### Calculated mean nearest-neighbour distance and band gap of sheets that contain mercury

Calculated mean nearest-neighbour distance and band gap for 7 sheets that contain mercury. Method: r2SCAN. Code: VASP.

| crystal | mean nearest-neighbour distance (Å) | band gap (eV) |
|---|---|---|
| HgCl2 | 2.529 | 2.9 |
| HgBr2 | 2.659 | 2.5 |
| HgI2 | 2.836 | 2.2 |
| HgGeBr6 | 2.542 | 1.8 |
| Hg3SiPb2Cl18 | 2.475 | 1.7 |
| HgSnBi4Te8 | 3.016 | 0.4 |
| Ga3Hg3Te2Se4 | 2.525 | 0.0 |

The band gap of HgCl2 is the largest here, 2.9 eV. That of Ga3Hg3Te2Se4 is the smallest, 0.0 eV. Checked mean nearest-neighbour distance against band gap. No clear relation in this set. HgCl2 and Ga3Hg3Te2Se4 have nearly the same mean nearest-neighbour distance (2.529 Å and 2.525 Å). Their band gaps differ clearly: 2.9 eV and 0.0 eV.